**Calculated lattice parameter a and formation energy of crystals of space group Imma that contain fluorine**

We calculated the lattice parameter a and formation energy of 10 crystals of space group Imma that contain fluorine at the PBE+U level with VASP. The values are listed in the table below. The mean atomic mass is fixed by the chemical formula and is therefore not a result of the calculations.

```
crystal    a (Å)  formation energy (eV/atom)  mean atomic mass (u)
KMgVF6      7.25                       -3.43                    25
Na2CaVF7    7.79                       -3.40                    25
CsGaNiF6    7.34                       -2.84                    42
RbGaNiF6    7.25                       -2.82                    36
KGaNiF6     7.19                       -2.81                    31
CsZnCoF6    7.33                       -2.60                    41
CsTlFeF6    7.65                       -2.54                    56
VInAg2F7    7.74                       -2.31                    47
CsCoPdF5    6.70                       -2.27                    49
CrCoAg2F7   7.54                       -2.21                    42
```

For the crystals considered here, knowing the mean atomic mass gives little indication of the lattice parameter a. In the series KGaNiF6 7.19 Å, RbGaNiF6 7.25 Å, CsGaNiF6 7.34 Å, only one element is replaced by the next heavier member of its group, and the lattice parameter a grows with every substitution.